The following table brings together 8 point defects in crystals that contain oxygen, with maximum gap near the Fermi level and maximum atomic spin moment for each, as calculated with rSCAN in the program VASP 6.6.1. The geometry of each crystal came from an earlier relaxation with PBE, a method other than the one used for the values here.

\begin{tabular}{lrrrr}
\hline
crystal & crystal structure & defect & max. gap near the Fermi level (eV) & max. spin moment of an atom (μB) \\
\hline
SiGeO4 & I-4 & Al-doped, cell of 30 atoms & 4.67 & 0.20 \\
NaCNO & R3m & N vacancy, cell of 31 atoms & 4.40 & 0.33 \\
ScGaO3 & R3c & Hg-doped, cell of 40 atoms & 2.93 & 0.11 \\
NaAlO2 & R-3m & Pb-doped, +1.2\% biaxial strain in the (0001) plane, cell of 28 atoms & 2.42 & 0.26 \\
BaTiO3 & P4mm & Ba vacancy, cell of 29 atoms & 2.13 & 0.23 \\
InHO2 & Pmn2\_1 & In vacancy, cell of 31 atoms & 1.63 & 0.69 \\
Cs2BiSbO4 & C2 & 25\% N & 1.47 & 0.33 \\
HfTiO4 & Cm & 12.5\% N & 1.38 & 0.57 \\
\hline
\end{tabular}

The maximum atomic spin moment and the maximum gap near the Fermi level tend to pull in opposite directions: where the maximum atomic spin moment is larger, the maximum gap near the Fermi level is usually smaller. The trend does not always hold. The N vacancy in NaCNO has a larger maximum atomic spin moment than the Ba vacancy in BaTiO3 (0.33 μB against 0.23 μB), yet its maximum gap near the Fermi level is larger: 4.40 eV compared with 2.13 eV. The largest maximum gap near the Fermi level in the table belongs to Al-doped SiGeO4, at 4.67 eV, while HfTiO4 with 12.5% N sits at the other end with 1.38 eV.